Table of band gaps for crystals that contain scandium

The table lists band gaps for 11 crystals that contain scandium, calculated at the LAK level with VASP 6.6.1. Structures used here come from an earlier relaxation with PBE. Mean atomic masses are taken from the formulas, not from the calculations.

| crystal | band gap (eV) | mean atomic mass (u) |
|---|---|---|
| Sc2RuBiO6 (R3) | 0.00 | 49.6 |
| Sc5NiSb3 (P6_3/mcm) | 0.00 | 72.1 |
| ScAuGe (P6_3mc) | 0.00 | 104.9 |
| Sc4AlInIr2 (Pmmm) | 0.00 | 88.3 |
| YScN2 (C2/m) | 0.70 | 40.5 |
| Sc2InN3 (I4/mmm) | 1.18 | 41.1 |
| ScGa3N4 (P-6m2) | 1.63 | 38.8 |
| Sc2AlInN4 (C2/m) | 2.23 | 36.0 |
| ScBiO3 (R3m) | 3.37 | 60.4 |
| ScB3O6 (C2) | 4.93 | 17.3 |
| RbScF4 (P4/mbm) | 6.91 | 34.4 |

The mean atomic mass tends to run against the band gap: a larger band gap usually comes with a lower mean atomic mass. The tendency does not hold for ScBiO3 and YScN2. With a larger band gap (3.37 eV against 0.70 eV), ScBiO3 still has a higher mean atomic mass (60.4 u against 40.5 u).